# Density and volume per atom for a set of crystals that contain nitrogen

Below you will find 14 crystals that contain nitrogen, together with their density and volume per atom. These numbers were calculated using VASP and PBEsol.

```
crystal            density (g/cm³)  volume per atom (Å³)
WMo2N3 (Cm)                 11.731                   9.9
Sc2Al3B3N8 (Pm)              3.472                   9.4
MgHfN2 (I4_1/amd)            8.724                  11.0
Al2GaN3 (I4/mmm)             5.286                   8.7
NbMoN2 (Pmma)                8.838                  10.2
MoPN3 (Amm2)                 4.245                  13.2
Zr2HfMoN4 (Cm)               9.280                  11.5
AlIn2Sb2N (I-4m2)            5.597                  25.4
AlGa7N8 (P-4m2)              5.786                  11.2
AlB3N4 (P3m1)                3.426                   7.0
Ti4NbC2N3 (R3m)              5.942                   9.8
In6As3P2N (P3m1)             5.477                  25.0
Ti3Mo2N5 (Immm)              7.052                   9.5
YAlInN3 (Amm2)               6.131                  12.3
```

Sorting the table by volume per atom does not put the density into any recognisable order. The density of a crystal is its mean atomic mass divided by its volume per atom. With the mass in u and the volume in Å³, multiplying by 1.6605 gives the density in g/cm³. The volume per atom ranges from 7.0 Å³ for AlB3N4 up to 25.4 Å³ for AlIn2Sb2N. The volume per atom of WMo2N3 is 9.9 Å³, very close to the 9.8 Å³ of Ti4NbC2N3. Their density, on the other hand, is quite different, at 11.731 g/cm³ and 5.942 g/cm³.